A table of elastic constant C33, elastic constant C13 and shear modulus for crystals of space group P3m1

Using tblite 0.8.0 at the GFN1-xTB level, the elastic constant C33, elastic constant C13 and shear modulus were worked out for 7 crystals of space group P3m1, as the table shows.

| crystal | C33 (GPa) | C13 (GPa) | shear modulus (GPa) |
|---|---|---|---|
| SiSn2 | 93 | 41 | 18 |
| Ga3AlAs4 | 115 | 25 | 29 |
| Al6SbP5 | 143 | 38 | 21 |
| Ga3InAsP3 | 148 | 37 | 35 |
| Ga3InAsN3 | 148 | 53 | 31 |
| Al6GaBAs8 | 151 | 40 | 28 |
| TiGe3C4 | 276 | 86 | 78 |

Where the shear modulus was higher, the elastic constant C33 was usually higher too. Not every pair followed this tendency. Ga3InAsP3 had the higher shear modulus (35 GPa against 28 GPa for Al6GaBAs8), yet its elastic constant C33 was lower: 148 GPa against 151 GPa. The highest shear modulus belonged to TiGe3C4 (78 GPa), the lowest to SiSn2 (18 GPa).